The 8 crystals that contain molybdenum in the table are listed with their effective hole mass and band gap. These were obtained from calculations with rev-vdW-DF2 in Quantum ESPRESSO.

| crystal | structure | hole mass (mₑ) | band gap (eV) |
|---|---|---|---|
| WMo3Se2S6 | Imm2 | 0.8 | 0.8 |
| W3MoSe8 | Pmm2 | 0.9 | 0.9 |
| MoSiBr4N2 | Amm2 | 1.0 | 1.5 |
| WMo3S8 | Imm2 | 0.8 | 0.9 |
| WMo3Te6Se2 | Pm | 1.3 | 0.7 |
| MoBr6 | Im-3m | 2.4 | 0.6 |
| W2Mo2TeSe7 | P3m1 | 1.5 | 0.7 |
| WMo3Te6Se2 | P-6m2 | 1.4 | 0.4 |

Highest value of band gap: MoSiBr4N2, 1.5 eV. Lowest value: WMo3Te6Se2 (P-6m2), 0.4 eV. The band gap tends to fall as the effective hole mass rises. MoSiBr4N2 and WMo3Se2S6 run against this tendency. MoSiBr4N2 has the larger effective hole mass, 1.0 mₑ against 0.8 mₑ, but its band gap, 1.5 eV, is larger than the 0.8 eV of WMo3Se2S6. Mean band gap: 0.6 eV for the 3 crystals that contain tellurium, 0.9 eV for the rest.